We calculated volume per atom and density for 16 crystals with the rutile structure. The runs used LDA in VASP. Results are in the table. Note on the mass column: it is taken from the formula and was not calculated.

| crystal | volume per atom (Å³) | mean atomic mass (u) | density (g/cm³) |
|---|---|---|---|
| ZnF2 | 11.08 | 34 | 5.16 |
| Mo2C | 12.34 | 68 | 9.15 |
| MnF2 | 12.36 | 31 | 4.16 |
| MgF2 | 10.23 | 21 | 3.37 |
| SnO2 | 11.90 | 50 | 7.01 |
| CaCl2 | 26.50 | 37 | 2.32 |
| CrO2 | 9.04 | 28 | 5.14 |
| SnSe2 | 26.73 | 92 | 5.73 |
| ZrH2 | 9.51 | 31 | 5.43 |
| CO2 | 11.75 | 15 | 2.07 |
| PtS2 | 17.87 | 86 | 8.03 |
| HfO2 | 12.06 | 70 | 9.66 |
| LuH2 | 11.23 | 59 | 8.72 |
| PbO2 | 13.80 | 80 | 9.59 |
| HfN2 | 13.07 | 69 | 8.74 |
| MnO2 | 8.61 | 29 | 5.59 |

Sorting by mean atomic mass roughly sorts by density too. A higher mean atomic mass mostly means a higher density. Compare SnSe2 and Mo2C. Mean atomic mass: 92 u and 68 u. Density: 5.73 g/cm³ and 9.15 g/cm³. So SnSe2 has the higher mean atomic mass but the lower density. The volume per atom of SnSe2 is 26.73 Å³. For Mo2C it is 12.34 Å³. This is why SnSe2 is less dense, even with heavier atoms. Density equals mean atomic mass divided by volume per atom. CaCl2 and MnO2 are another exception. CaCl2 has the higher mean atomic mass (37 u against 29 u), but its density is lower (2.32 g/cm³ against 5.59 g/cm³). CaCl2 is less dense than MnO2 although its atoms are heavier. The reason is volume: 26.50 Å³ per atom for CaCl2, against 8.61 Å³ for MnO2. Density is mean atomic mass over volume per atom. The 3 crystals that contain fluorine have a mean density of 4.23 g/cm³. The others average 6.71 g/cm³.